## Computed values of energy above the bulk and mean nearest-neighbour distance for sheets that contain chlorine

The 11 sheets that contain chlorine in the table below are compared by their energy above the bulk and mean nearest-neighbour distance, which were computed with UPET at the PET-MAD-S 1.6+D3(BJ) level.

| crystal | form | energy above the bulk (J/m²) | mean nearest-neighbour distance (Å) |
|---|---|---|---|
| LuYCl6 | 2 layers | 0.17 | 2.595 |
| Ti2AsPCl2 | single layer | 0.45 | 2.443 |
| AgBiCl2O | single layer | 1.02 | 2.420 |
| Re3S4Cl | 2 layers | 0.32 | 2.376 |
| GaTeCl | 3 layers | 0.24 | 2.328 |
| NbS2Cl2 | single layer | 0.29 | 2.327 |
| AlCl3 | 4 layers | 0.22 | 2.324 |
| In2BrClO2 | single layer | 0.23 | 2.289 |
| HfNCl | single layer | 0.22 | 2.278 |
| Ti2BrN2Cl | 2 layers | 0.29 | 2.172 |
| CaCl2O4 | single layer | 0.38 | 1.701 |

In this table, the energy above the bulk and the mean nearest-neighbour distance do not seem to be related in any clear way. The 3 crystals that contain oxygen have a mean energy above the bulk of 0.54 J/m², compared with 0.28 J/m² for the rest. Of all the crystals in the table, AgBiCl2O has the highest energy above the bulk at 1.02 J/m², while LuYCl6 has the lowest energy above the bulk at 0.17 J/m².